## Crystals of space group R-3m and their computed Fermi velocity and density

Here we have 7 crystals of space group R-3m. Their Fermi velocity and density were computed with rev-vdW-DF2, using CP2K 2026.2.

```
crystal,mean Fermi velocity (×10⁵ m/s),density (g/cm³)
CaGe2,4.65,4.2
Zr2CN,8.20,6.9
Hf2Si,3.17,10.3
Ti2CN,5.99,5.2
Ag,13.44,10.2
Hf2CN,9.18,13.4
AuPd,4.98,15.4
```

For the density, the extremes are AuPd (15.4 g/cm³) and CaGe2 (4.2 g/cm³). In this table, the density and the Fermi velocity show no clear relation to each other. Here the density increases step by step as one element moves down its group: Ti2CN 5.2 g/cm³, Zr2CN 6.9 g/cm³, Hf2CN 13.4 g/cm³.